# Calculated mean nearest-neighbour distance, surface energy and density of states near the Fermi level of films that contain silicon

Below are mean nearest-neighbour distance, surface energy and density of states near the Fermi level of 11 films that contain silicon, all computed with r2SCAN in the unnamed code.

| crystal | crystal structure | film | mean nearest-neighbour distance (Å) | surface energy (J/m²) | DOS within 0.2 eV of the Fermi level (states/eV per atom) |
|---|---|---|---|---|---|
| TiSi2(001) | Fddd | 8.5 Å | 2.490 | 2.04 | 0.697 |
| WMoSi4(100) | Cmmm | 4.6 Å | 2.511 | 2.32 | 0.618 |
| TiNiSi(001) | Pnma | 13.9 Å | 2.381 | 2.84 | 0.608 |
| NiIrSi2(010) | Pmc2_1 | 6.0 Å | 2.278 | 2.90 | 0.556 |
| Ta2NbSi2Ge4(001) | C222 | 20.0 Å | 2.608 | 1.94 | 0.546 |
| Co2NiSi6(11-20) | P-3m1 | 5.6 Å | 2.278 | 1.86 | 0.481 |
| W2SiC(11-20) | P-6m2 | 10.4 Å | 2.223 | 2.70 | 0.407 |
| CoNiSi4(10-10) | R-3m | 4.4 Å | 2.254 | 1.91 | 0.393 |
| NiPdSi2(001) | P2_1/m | 11.8 Å | 2.307 | 1.81 | 0.383 |
| BaSi2(11-20) | CdI2 type | 8.2 Å | 2.757 | 0.50 | 0.359 |
| SrPt2Si(11-20) | P6_222 | 4.1 Å | 2.445 | 1.24 | 0.335 |

As density of states near the Fermi level rises, surface energy mostly rises too. TiSi2(001) and NiIrSi2(010) break the pattern. The density of states near the Fermi level of TiSi2(001) is higher (0.697 states/eV per atom against 0.556 states/eV per atom), but its surface energy is lower (2.04 J/m² against 2.90 J/m²). Of all entries, TiSi2(001) has the highest density of states near the Fermi level (0.697 states/eV per atom) and SrPt2Si(11-20) the lowest (0.335 states/eV per atom).